Volume per atom and density of crystals of space group Amm2 that contain nitrogen

The table lists the volume per atom and density of 8 crystals of space group Amm2 that contain nitrogen, calculated with LDA in VASP. The mean atomic mass is not a calculated result. It follows from the formula.

\begin{tabular}{lrrr}
\hline
crystal & mean atomic mass (u) & volume per atom (Å³) & density (g/cm³) \\
\hline
GaB3P2N2 & 24.0 & 10.1 & 3.9 \\
SnH5CBr3N2 & 33.6 & 16.3 & 3.4 \\
Al2Ga2P3N & 37.5 & 17.3 & 3.6 \\
TiNbMoN3 & 46.5 & 9.8 & 7.9 \\
Ga4P3N & 48.2 & 17.3 & 4.6 \\
Al4Sb3N & 60.9 & 22.7 & 4.5 \\
In4P3N & 70.8 & 22.1 & 5.3 \\
In4Sb3N & 104.8 & 28.0 & 6.2 \\
\hline
\end{tabular}

The largest volume per atom belongs to In4Sb3N (28.0 Å³), the smallest volume per atom to TiNbMoN3 (9.8 Å³). Crystals with a higher mean atomic mass mostly have a larger volume per atom as well. TiNbMoN3 and SnH5CBr3N2 run against this tendency. TiNbMoN3 has the higher mean atomic mass, 46.5 u against 33.6 u, but its volume per atom, 9.8 Å³, is smaller than the 16.3 Å³ of SnH5CBr3N2.